# Computed layer spacing and band gap across a set of sheets that contain arsenic

Using CP2K 2026.2, the layer spacing and band gap of the 10 sheets that contain arsenic collected in this table were computed with LDA.

```
crystal	form	layer spacing (Å)	band gap (eV)
Cd2AsI	2 layers	7.48	0.00
BAs	4 layers	3.66	0.00
GeAsSe	3 layers	5.68	1.57
Sb2As2Te3Se3	2 layers	5.90	0.19
CoNiAsI	2 layers	6.46	0.00
MoAsF	2 layers	5.92	0.61
As2Te2S	2 layers	9.44	0.83
ZrAsBr	turned 180°, As over Br	6.63	1.32
TiAsI	2 layers	6.12	0.21
MoAsBr	2 layers	6.50	0.00
```

Here the layer spacing and the band gap appear to be largely unrelated. A similar layer spacing does not guarantee a similar band gap: ZrAsBr and MoAsBr have 6.63 Å and 6.50 Å, respectively, but 1.32 eV and 0.00 eV.